**Survey of formation energy and mean nearest-neighbour distance across crystals of space group Cmce**

The table below gives the formation energy and mean nearest-neighbour distance of 16 crystals of space group Cmce, calculated with r2SCAN in VASP 6.6.1.

| crystal | formation energy (eV/atom) | mean nearest-neighbour distance (Å) |
|---|---|---|
| SnBi | 0.156 | 3.1559 |
| Ag2Se | -0.091 | 2.7051 |
| PdGe2 | -0.153 | 2.5808 |
| PtGe2 | -0.246 | 2.5762 |
| LaTeO | -2.642 | 2.5537 |
| RuGe2 | -0.065 | 2.5283 |
| NiGe2 | -0.100 | 2.4830 |
| YTeO | -2.498 | 2.4588 |
| CoGe2 | -0.039 | 2.4477 |
| SrVP2 | -0.843 | 2.4366 |
| Sr2SnO4 | -2.676 | 2.1589 |
| Ca2TaO4 | -3.067 | 2.0907 |
| Ca2IrO4 | -2.222 | 2.0827 |
| Ca2OsO4 | -2.289 | 2.0804 |
| Ca2RuO4 | -2.406 | 2.0694 |
| Y2WO6 | -3.205 | 2.0247 |

On balance, a higher formation energy goes with a larger mean nearest-neighbour distance in this set. An exception is CoGe2 compared with PtGe2: although the formation energy of CoGe2 is higher (-0.039 eV/atom against -0.246 eV/atom), its mean nearest-neighbour distance is smaller (2.4477 Å against 2.5762 Å).